Below we give the distance to the site's neighbours and maximum atomic spin moment for 10 point defects in crystals that contain sulfur, as calculated with PBEsol in Quantum ESPRESSO.

| crystal | crystal structure | defect | mean distance to neighbours (Å) | max. spin moment of an atom (μB) |
|---|---|---|---|---|
| TaCu3S4 | P-43m | Br-doped, cell of 32 atoms | 2.6933 | 0.24 |
| Mo2SeS3 | – | 25% In, sheet | 2.6037 | 0.12 |
| HfZnCu2S4 | I-4 | Co-doped, cell of 32 atoms | 2.2379 | 1.61 |
| MnSO4 | Cmcm | 12.5% N | 1.5464 | 3.63 |
| LiHS | Pmc2_1 | 25% Mn | 2.3814 | 3.46 |
| TiSnS4 | I-4 | Ga-doped, cell of 30 atoms | 2.2786 | 0.09 |
| PbS | rock salt | Mn-doped, cell of 32 atoms | 2.6997 | 4.18 |
| ScBiSO2 | P-6m2 | N-doped, cell of 30 atoms | 2.7905 | 0.60 |
| VMnCS | P3m1 | 12.5% N | 2.1124 | 1.94 |
| Mn2ZnS4 | spinel | Ga-doped, cell of 28 atoms | 2.2941 | 1.86 |

The maximum atomic spin moment ranges from 0.09 μB for Ga-doped TiSnS4 to 4.18 μB for Mn-doped PbS. No systematic connection between distance to the site's neighbours and maximum atomic spin moment appears in these data.